**Computed volume per atom and density for crystals of two elements**

The table lists the volume per atom and density of 9 crystals of two elements, calculated with LDA in VASP 6.6.1. The mean atomic mass in the table was not a calculated result but followed from the formula.

\begin{tabular}{lrrrr}
\hline
crystal & structure & mean atomic mass (u) & volume per atom (Å³) & density (g/cm³) \\
\hline
PbTe & CsCl type & 167.4 & 29.2 & 9.53 \\
PbSe & CsCl type & 143.1 & 24.7 & 9.60 \\
LaTe & rock salt & 133.3 & 32.0 & 6.92 \\
PtTc3 & Cu3Au type & 121.5 & 13.9 & 14.48 \\
PbS & CsCl type & 119.6 & 22.2 & 8.96 \\
HfB & zinc blende & 94.7 & 17.0 & 9.24 \\
CaSe & CsCl type & 59.5 & 22.4 & 4.41 \\
CuO & zinc blende & 39.8 & 10.6 & 6.22 \\
TiO2 & CdI2 type & 26.6 & 11.2 & 3.96 \\
\hline
\end{tabular}

A higher mean atomic mass tended to go with a larger volume per atom. Against this, PtTc3 had a higher mean atomic mass than CaSe (121.5 u and 59.5 u), while its volume per atom was smaller (13.9 Å³ and 22.4 Å³). LaTe had the largest volume per atom, at 32.0 Å³, and CuO the smallest, at 10.6 Å³.